Films with (010) faces: calculated surface energy, mean nearest-neighbour distance and work function

Calculations with optB88-vdW in SIESTA supplied the surface energy, mean nearest-neighbour distance and work function shown here for 7 films with (010) faces.

| crystal | crystal structure | film | surface energy (J/m²) | mean nearest-neighbour distance (Å) | work function (eV) |
|---|---|---|---|---|---|
| CdAg2(010) | Immm | 8.3 Å | 1.1 | 2.9450 | 4.07 |
| BaN2(010) | C2/c | 4.4 Å | 0.9 | 1.7543 | 1.50 |
| CoNiCu(010) | Imm2 | 8.8 Å | 2.4 | 2.4473 | 4.74 |
| In2Pd(010) | I4/mmm | 5.5 Å | 0.7 | 2.9293 | 4.08 |
| TiMoSi2(010) | P2_1/m | 9.9 Å | 2.1 | 2.4821 | 4.48 |
| Ni2SiGe(010) | Pmn2_1 | 10.7 Å | 1.8 | 2.3482 | 4.65 |
| La2AuPt(010) | Amm2 | 3.9 Å | 1.3 | 2.8949 | 1.84 |

- Crystals with a larger work function mostly have a higher surface energy as well, though not without exceptions.
- Consider In2Pd(010) and La2AuPt(010). Although the work function of In2Pd(010) is larger (4.08 eV against 1.84 eV), its surface energy is lower: 0.7 J/m² against 1.3 J/m².
- Among all entries, CoNiCu(010) shows the largest work function (4.74 eV) and BaN2(010) the smallest (1.50 eV).